Table of density of states near the Fermi level and change in volume per atom for point defects in crystals that contain niobium

Calculations with PBEsol, performed in VASP 6.6.1, provide the density of states near the Fermi level and change in volume per atom of 11 point defects in crystals that contain niobium, which are shown in the table.

```
crystal,crystal structure,defect,DOS within 0.4 eV of the Fermi level (states/eV per atom),change in volume (%)
Ti2NbWO8,Pm,12.5% F,0.499,2.16
Ti2NbAs2C,P3m1,"Zr-doped, cell of 24 atoms",0.593,1.53
Ta3Nb2C5,C2/m,16.7% Hf,0.326,0.94
NbVO4,P-42_1m,6.25% H,0.389,0.62
TaNb2Ru2W,P4mm,"Hf-doped, cell of 24 atoms",0.813,0.54
Nb4N3,I4/mmm,16.7% O,0.373,0.26
TiNbAlC,P-3m1,12.5% Zn,0.371,0.01
NbMo,Cmm2,8.33% W,0.666,-0.43
NbC,rock salt,"Mo-doped, cell of 32 atoms",0.369,-0.51
Nb2C,CdI2 type,25% N,0.456,-0.65
Nb3Sn,Pm-3n,12.5% Zn,1.177,-1.01
```

The largest change in volume per atom in the table belongs to Ti2NbWO8 with 12.5% F (2.16 %), while Nb3Sn with 12.5% Zn has the smallest (-1.01 %). In this table, the change in volume per atom and the density of states near the Fermi level show no clear relation to each other. If the table is divided into the 3 crystals that contain titanium and the others, the mean change in volume per atom of the two groups is 1.23 % and -0.03 % respectively.